**Computed band gaps across crystals of space group P3m1**

For 7 crystals of space group P3m1, the band gaps were calculated with G0W0@PBEsol using VASP 6.6.1. The results are given below. The crystal structures had been relaxed beforehand with PBE+D3(BJ). The mean atomic mass in the table is taken from the chemical formula, not from the calculations.

| crystal | mean atomic mass (u) | band gap (eV) |
|---|---|---|
| Ga3InTeSe3 | 86.06 | 0.765 |
| W2Te3Se | 138.24 | 0.857 |
| In4Se3S | 91.03 | 0.879 |
| SnSeS | 76.58 | 1.256 |
| Al4Se3S | 47.11 | 2.014 |
| Ga3InSe4 | 79.98 | 1.247 |
| Ga4Se3S | 68.48 | 1.677 |

Crystals with a larger band gap tend to have a lower mean atomic mass. The tendency does not hold for W2Te3Se and Ga3InTeSe3. Although W2Te3Se has the larger band gap, 0.857 eV compared with 0.765 eV, its mean atomic mass of 138.24 u is higher than the 86.06 u of Ga3InTeSe3. Down one group of the periodic table, the series Al4Se3S 2.014 eV, Ga4Se3S 1.677 eV, In4Se3S 0.879 eV shows a band gap that falls step by step. The 4 crystals that contain sulfur have a mean band gap of 1.456 eV, the others one of 0.956 eV.